### Results for crystals that contain antimony: mean nearest-neighbour distance and minimum direct gap

This table gives calculated values of the mean nearest-neighbour distance and minimum direct gap for 8 crystals that contain antimony. The calculations used r2SCAN and were carried out in the unnamed code.

| crystal | structure | mean nearest-neighbour distance (Å) | minimum direct gap (eV) |
|---|---|---|---|
| In4SbAsP2 | I-42m | 2.62 | 0.3 |
| Al3GaSb2AsP | Pm | 2.47 | 1.1 |
| Li2NbSbO6 | R3 | 1.96 | 3.8 |
| In4SbP3 | Cm | 2.59 | 0.2 |
| Al4Sb3As | R3m | 2.59 | 0.8 |
| BaCaCd4Sb4 | P2/m | 2.98 | 0.4 |
| Al4SbAsP2 | I-42m | 2.44 | 1.4 |
| Al3SbAsP | Imm2 | 2.47 | 1.6 |

The table shows a tendency for the minimum direct gap to decrease as the mean nearest-neighbour distance increases, such that crystals with a larger mean nearest-neighbour distance mostly have a smaller minimum direct gap. A counterexample is provided by BaCaCd4Sb4 and In4SbP3. With a mean nearest-neighbour distance of 2.98 Å, BaCaCd4Sb4 exceeds the 2.59 Å of In4SbP3 in this respect, yet its minimum direct gap is larger: 0.4 eV, as opposed to 0.2 eV for In4SbP3. The largest mean nearest-neighbour distance in the table belongs to BaCaCd4Sb4, with 2.98 Å. The smallest mean nearest-neighbour distance is that of Li2NbSbO6, with 1.96 Å.

Calculations of this kind do not establish whether all of these crystals can be synthesized, and some of them exist only as theoretical structures.